Runs in VASP with PBE gave the volume per atom, band gap and density of the 9 crystals that contain lead listed in the table. Band gaps from PBE are usually smaller than measured ones. These calculations did not show whether all of these crystals can be made. Some of them exist only on paper.

```
crystal       structure  volume per atom (Å³)  band gap (eV)  density (g/cm³)
Pb2TeO             R-3m                25.606            0.0            9.046
GaPt6Pb          P4/mmm                16.484            0.0           18.226
Hf4ZnPbC2         P-6m2                17.342            0.0           12.095
ZnCdPbO4           Pmma                14.208            0.0            7.497
Sn2Pb2TeSeS2         Pm                29.122            0.4            6.575
Pb6Te5Se           C2/m                34.486            0.8            7.865
CdPbSeS              Cm                30.475            1.3            5.866
CaTi2PbO6          Cmcm                12.021            1.3            6.064
LiLaHf3PbO9        P3m1                14.223            3.5            8.036
```

Comparing the density with the volume per atom gave no clear pattern for this set. Relation used: density equals mean atomic mass (u) over volume per atom (Å³), times 1.6605 for g/cm³. The volume per atom ranged from 12.021 Å³ for CaTi2PbO6 up to 34.486 Å³ for Pb6Te5Se. Averaged over the 3 crystals that contain selenium, the volume per atom was 31.361 Å³, against 16.647 Å³ for the rest.